**Gap between filled and empty levels, maximum atomic spin moment and distance to the site's neighbours for point defects in crystals that contain oxygen: calculated values**

The table below lists gap between filled and empty levels, maximum atomic spin moment and distance to the site's neighbours for 8 point defects in crystals that contain oxygen, all calculated with PBEsol+U in SIESTA 5.4.2.

```
crystal,crystal structure,defect,gap between filled and empty levels (eV),max. spin moment of an atom (μB),mean distance to neighbours (Å)
ZrHf2TiO8,Pmm2,6.25% N,0.14,0.8,2.126
Li4H3BrO3,P2_1/m,6.25% Co,0.81,1.9,2.121
Li2Ti6O13,C2/m,3.85% N,0.40,0.5,2.091
TiO2,I4_1/amd,"In-doped, +2.4% biaxial strain in the (001) plane, cell of 24 atoms",0.00,0.1,2.035
CdTiO3,R-3,16.7% N,0.16,0.6,2.019
Zr2N2O,Immm,"25% V, +3% biaxial strain in the (100) plane",1.23,1.0,2.008
ZnSnO3,R-3,"Fe-doped, cell of 40 atoms",0.00,3.8,1.993
CsCuO2,Cmcm,25% Zn,0.35,0.2,1.909
```

The distance to the site's neighbours and the gap between filled and empty levels appear to vary independently across this table.